Results for crystals that contain phosphorus: mean nearest-neighbour distance, formation energy and density

Below are the calculated mean nearest-neighbour distance, formation energy and density of 20 crystals that contain phosphorus. The calculations used rVV10 as implemented in the unnamed code. It should be kept in mind that these calculations say nothing about whether each crystal can actually be made. Some of them are known only on paper.

```json
[
  {"crystal": "PH2C8SF3", "structure": "P-1", "mean nearest-neighbour distance (Å)": 1.35, "formation energy (eV/atom)": -0.363, "density (g/cm³)": 1.96},
  {"crystal": "P2H2C9S2Cl2", "structure": "P-1", "mean nearest-neighbour distance (Å)": 1.45, "formation energy (eV/atom)": 0.060, "density (g/cm³)": 1.99},
  {"crystal": "Al3B5P2N6", "structure": "P3m1", "mean nearest-neighbour distance (Å)": 1.72, "formation energy (eV/atom)": -0.276, "density (g/cm³)": 2.16},
  {"crystal": "B3PN2", "structure": "P6_3/mmc", "mean nearest-neighbour distance (Å)": 1.62, "formation energy (eV/atom)": -0.107, "density (g/cm³)": 2.17},
  {"crystal": "AlB5P2N4", "structure": "P3m1", "mean nearest-neighbour distance (Å)": 1.68, "formation energy (eV/atom)": -0.112, "density (g/cm³)": 2.20},
  {"crystal": "PNF2", "structure": "Cmc2_1", "mean nearest-neighbour distance (Å)": 1.57, "formation energy (eV/atom)": -1.743, "density (g/cm³)": 2.52},
  {"crystal": "GaAsP2S6", "structure": "R3", "mean nearest-neighbour distance (Å)": 2.22, "formation energy (eV/atom)": -0.288, "density (g/cm³)": 2.85},
  {"crystal": "AlBP2", "structure": "P-3m1", "mean nearest-neighbour distance (Å)": 2.22, "formation energy (eV/atom)": 0.147, "density (g/cm³)": 2.90},
  {"crystal": "BP", "structure": "zinc blende", "mean nearest-neighbour distance (Å)": 1.98, "formation energy (eV/atom)": -0.426, "density (g/cm³)": 2.92},
  {"crystal": "B3SbP4", "structure": "Amm2", "mean nearest-neighbour distance (Å)": 1.98, "formation energy (eV/atom)": 0.572, "density (g/cm³)": 2.97},
  {"crystal": "ScBP2", "structure": "P-3m1", "mean nearest-neighbour distance (Å)": 2.27, "formation energy (eV/atom)": -0.403, "density (g/cm³)": 3.16},
  {"crystal": "MgPSe3", "structure": "R-3", "mean nearest-neighbour distance (Å)": 2.35, "formation energy (eV/atom)": -0.580, "density (g/cm³)": 3.97},
  {"crystal": "Mg2AsPSe6", "structure": "R3", "mean nearest-neighbour distance (Å)": 2.40, "formation energy (eV/atom)": -0.523, "density (g/cm³)": 4.17},
  {"crystal": "GaB2Sb2P", "structure": "Amm2", "mean nearest-neighbour distance (Å)": 2.10, "formation energy (eV/atom)": 0.643, "density (g/cm³)": 4.31},
  {"crystal": "CaCdPF", "structure": "P4/nmm", "mean nearest-neighbour distance (Å)": 2.55, "formation energy (eV/atom)": -1.810, "density (g/cm³)": 4.47},
  {"crystal": "YInP2", "structure": "P4/mmm", "mean nearest-neighbour distance (Å)": 2.82, "formation energy (eV/atom)": -0.738, "density (g/cm³)": 4.79},
  {"crystal": "GaInSbP", "structure": "Cm", "mean nearest-neighbour distance (Å)": 2.54, "formation energy (eV/atom)": -0.114, "density (g/cm³)": 4.90},
  {"crystal": "AsP3Te6", "structure": "Cm", "mean nearest-neighbour distance (Å)": 2.68, "formation energy (eV/atom)": 0.131, "density (g/cm³)": 5.44},
  {"crystal": "As3PTe6", "structure": "Cm", "mean nearest-neighbour distance (Å)": 2.77, "formation energy (eV/atom)": 0.045, "density (g/cm³)": 5.77},
  {"crystal": "Bi5PTe3Se3", "structure": "P3m1", "mean nearest-neighbour distance (Å)": 3.02, "formation energy (eV/atom)": -0.231, "density (g/cm³)": 7.38}
]
```

Among these crystals, GaB2Sb2P has the highest formation energy, 0.643 eV/atom, and CaCdPF has the lowest, -1.810 eV/atom. In this table, formation energy and mean nearest-neighbour distance show no clear relation to each other. Of the crystals in the table, 3 contain fluorine. Their mean formation energy is -1.305 eV/atom, against -0.129 eV/atom for the others.